# Crystals that contain indium and their calculated band gap, effective hole mass and effective electron mass

The following values are calculated, not measured: band gap, effective hole mass and effective electron mass for 7 crystals that contain indium, obtained with PBE+rVV10L in VASP 6.6.1.

\begin{tabular}{lrrrr}
\hline
crystal & structure & band gap (eV) & hole mass (mₑ) & electron mass (mₑ) \\
\hline
InBSbP & R3m & 0.4 & 0.14 & 0.331 \\
Al5Ga2InSb2As6 & Pm & 0.5 & 0.29 & 0.058 \\
InP & wurtzite & 0.5 & 0.13 & 0.047 \\
Ga3InSe4 & P3m1 & 0.6 & 0.20 & 0.098 \\
LiLu4InS8 & F-43m & 0.8 & 0.52 & 0.250 \\
YGaInN3 & P3m1 & 1.0 & 0.68 & 0.135 \\
YAlInN3 & P3m1 & 1.6 & 0.67 & 0.431 \\
\hline
\end{tabular}

There is a general tendency for the band gap to be larger in crystals whose effective hole mass is larger, with some departures. One departure from the trend: InBSbP has a larger effective hole mass than InP (0.14 mₑ versus 0.13 mₑ), while its band gap is smaller (0.4 eV versus 0.5 eV). YGaInN3 and YAlInN3 are practically equal in effective hole mass (0.68 mₑ, 0.67 mₑ) yet differ clearly in band gap (1.0 eV, 1.6 eV). At the upper end of the band gap values is YAlInN3 with 1.6 eV. At the lower end is InBSbP with 0.4 eV.